The table lists 10 zinc-doped crystals that contain phosphorus together with their change in volume per atom, distance to the site's neighbours and maximum gap near the Fermi level. All values were calculated with PBE in the unnamed plane-wave code.

| crystal | crystal structure | defect | change in volume (%) | mean distance to neighbours (Å) | max. gap near the Fermi level (eV) |
|---|---|---|---|---|---|
| AlInP2 | I-4m2 | Zn-doped, cell of 32 atoms | -0.240 | 2.43 | 1.264 |
| AlGa5P6 | P3m1 | Zn-doped, cell of 48 atoms | -0.179 | 2.37 | 1.245 |
| Al2GaInAsP3 | Cm | Zn-doped, cell of 48 atoms | -0.123 | 2.40 | 1.162 |
| AlGa4In3P8 | Pm | Zn-doped, cell of 32 atoms | -0.244 | 2.40 | 1.043 |
| Al2In5AsP6 | Imm2 | Zn-doped, cell of 28 atoms | -0.091 | 2.43 | 0.726 |
| GaInP2 | R3m | Zn-doped, cell of 28 atoms | -2.148 | 2.37 | 0.630 |
| Ga4As3P | R3m | Zn-doped, −0.5% biaxial strain in the (0001) plane, cell of 32 atoms | 0.194 | 2.42 | 0.493 |
| Al2Ga5As6P | R3m | Zn-doped, cell of 42 atoms | -0.148 | 2.46 | 0.413 |
| In6AsP5 | C222 | Zn-doped, cell of 24 atoms | -2.158 | 2.44 | 0.364 |
| InCuPI | I2_12_12_1 | Zn-doped, cell of 32 atoms | 1.121 | 2.34 | 0.258 |

The distance to the site's neighbours is largest for Zn-doped Al2Ga5As6P (2.46 Å) and smallest for Zn-doped InCuPI (2.34 Å). The distance to the site's neighbours does not follow the change in volume per atom in any obvious way. Neither one rises or falls with the other across the table. The 5 crystals that contain arsenic have a mean distance to the site's neighbours of 2.43 Å. For the rest, the mean is 2.38 Å.